Density and volume per atom of crystals of space group P-43m

The table below lists the density and volume per atom of 8 crystals of space group P-43m, as calculated with PBE in the unnamed plane-wave code. Unlike the other columns, the mean atomic mass was not calculated but derived from the formula.

| crystal | density (g/cm³) | mean atomic mass (u) | volume per atom (Å³) |
|---|---|---|---|
| Be3S5 | 2.33 | 23 | 16.72 |
| Al3InAs4 | 4.14 | 62 | 24.84 |
| SbP3S4 | 2.25 | 43 | 31.57 |
| Al3BP4 | 2.44 | 27 | 18.36 |
| Al3BSb4 | 4.46 | 72 | 26.95 |
| Al3BAs4 | 3.89 | 49 | 20.90 |
| Al3GaSb4 | 4.39 | 80 | 30.15 |
| HfWS4 | 5.34 | 82 | 25.44 |

For most entries, a higher density is accompanied by a higher mean atomic mass. Be3S5 and SbP3S4 run against this tendency. Although Be3S5 has the higher density (2.33 g/cm³, compared with 2.25 g/cm³ for SbP3S4), its mean atomic mass of 23 u is lower than the 43 u of SbP3S4.

SbP3S4 is the less dense of the two although its atoms are heavier. This is explained by the larger volume per atom of SbP3S4, 31.57 Å³ against 16.72 Å³ for Be3S5. Since density is the mean atomic mass divided by the volume per atom, the larger volume outweighs the larger mass. Along Al3BP4 2.44 g/cm³, Al3BAs4 3.89 g/cm³, Al3BSb4 4.46 g/cm³, where only one element moves down its group, each step is accompanied by a rise in the density. The density ranges from 2.25 g/cm³ for SbP3S4 to 5.34 g/cm³ for HfWS4.

With PBE, the calculated volumes usually exceed the measured values slightly, and the densities are correspondingly slightly too low.